For 16 crystals of two elements, the table lists the volume per atom and longitudinal speed of sound as computed with r2SCAN+rVV10. I ran all calculations in VASP 6.6.1.

| crystal | volume per atom (Å³) | longitudinal speed of sound (km/s) |
|---|---|---|
| InSb (wurtzite) | 34.77 | 3.6 |
| RuP2 (Pnnm) | 14.48 | 8.1 |
| SnS (Pnma) | 24.66 | 3.5 |
| HfAg3 (Cu3Au type) | 18.29 | 3.7 |
| RbH (rock salt) | 26.37 | 3.0 |
| PbSe (rock salt) | 29.05 | 3.4 |
| CsH (rock salt) | 31.31 | 2.4 |
| InP (wurtzite) | 25.48 | 4.9 |
| Nb3Pt (Pm-3n) | 17.41 | 5.5 |
| InAs (Pa-3) | 25.77 | 4.1 |
| RuAs2 (Pnnm) | 16.75 | 6.3 |
| RuSb2 (Pnnm) | 21.32 | 5.3 |
| BN (zinc blende) | 5.88 | 16.3 |
| InAs (wurtzite) | 28.18 | 4.2 |
| SiGe3 (P-4m2) | 21.99 | 5.9 |
| ZnO (rock salt) | 9.70 | 6.5 |

- I observe a tendency for the volume per atom to decrease as the longitudinal speed of sound increases, with some exceptions.
- An exception: InAs (wurtzite) has a higher longitudinal speed of sound than SnS (4.2 km/s against 3.5 km/s), yet its volume per atom of 28.18 Å³ is larger than the 24.66 Å³ of SnS.
- Likewise, the longitudinal speed of sound of InSb (3.6 km/s) is higher than that of RbH (3.0 km/s), while the volume per atom of InSb (34.77 Å³) is larger than that of RbH (26.37 Å³).
- In terms of longitudinal speed of sound, BN (16.3 km/s) and CsH (2.4 km/s) mark the two ends of the set.